Summary of calculated formation energy, density and mean nearest-neighbour distance in crystals that contain tungsten

This table covers 8 crystals that contain tungsten. The formation energy, density and mean nearest-neighbour distance shown for each were computed with PET-OMat-S, and the runs were done in UPET.

```
crystal             formation energy (eV/atom)  density (g/cm³)  mean nearest-neighbour distance (Å)
VCrW2N4 (P2/m)                           −0.54            11.65                                2.113
Ta2Nb3WC3N3 (P31m)                       −0.70            11.45                                2.196
NaCrWS4 (P2/m)                           −0.70             4.54                                2.464
Hf2PtWSi4 (Pm)                           −0.46            10.81                                2.519
W2Mo (Immm)                               0.37            15.64                                2.659
TiTa2CrW2 (C2/m)                         −0.02            13.98                                2.695
AlW (Cmme)                                0.07            11.00                                2.699
TaW (I4_1/amd)                           −0.06            17.74                                2.809
```

There is a tendency for the formation energy and the mean nearest-neighbour distance to rise together, so a higher formation energy usually comes with a larger mean nearest-neighbour distance. One exception is W2Mo, with a formation energy of 0.37 eV/atom and a mean nearest-neighbour distance of 2.659 Å, compared with TaW, with a formation energy of −0.06 eV/atom and a mean nearest-neighbour distance of 2.809 Å. Its formation energy is higher, but its mean nearest-neighbour distance is smaller.